The table lists band gaps for 15 crystals that contain germanium, calculated with WC in Quantum ESPRESSO 7.5. Geometry came from a prior r2SCAN relaxation. Mean atomic mass is not a calculated result. It follows from the formula.

| crystal | structure | mean atomic mass (u) | band gap (eV) |
|---|---|---|---|
| TiGeO4 | F-43m | 30.75 | 4.4 |
| Mg4SiGeO8 | P3m1 | 23.28 | 4.0 |
| ZrHfGe2O8 | Cm | 45.25 | 3.9 |
| Zn2Si2GeO8 | C2/m | 29.81 | 2.2 |
| GeSnO4 | F-43m | 42.56 | 2.0 |
| Si3GeSn2N8 | Pm | 36.17 | 1.9 |
| Ge2PN3 | P2_1 | 36.38 | 0.8 |
| Cd2SiGeAs2P2 | C2 | 67.17 | 0.6 |
| Si3Ge5 | P3m1 | 55.93 | 0.2 |
| Si2GeSnC2 | Imm2 | 45.26 | 0.0 |
| ScCuGe | P-62m | 60.38 | 0.0 |
| HfGe | NiAs type | 125.56 | 0.0 |
| Ge4SnPb | P3m1 | 102.74 | 0.0 |
| Si4GeSnC4 | P3m1 | 35.17 | 0.0 |
| Pt2SiGe | Pmc2_1 | 122.72 | 0.0 |

Mean atomic mass and band gap tend to move in opposite directions: where mean atomic mass is higher, band gap is usually smaller. Cd2SiGeAs2P2 and Si4GeSnC4 break the pattern. Mean atomic mass: 67.17 u for Cd2SiGeAs2P2, 35.17 u for Si4GeSnC4. Band gap: 0.6 eV for Cd2SiGeAs2P2, 0.0 eV for Si4GeSnC4, so the band gap of Cd2SiGeAs2P2 is larger. Mean band gap: 3.3 eV for the 5 crystals that contain oxygen, 0.3 eV for the rest. ZrHfGe2O8 and Si2GeSnC2 have nearly the same mean atomic mass (45.25 u, 45.26 u) but clearly different band gap (3.9 eV, 0.0 eV). Calculated with WC, band gaps usually come out smaller than in experiment.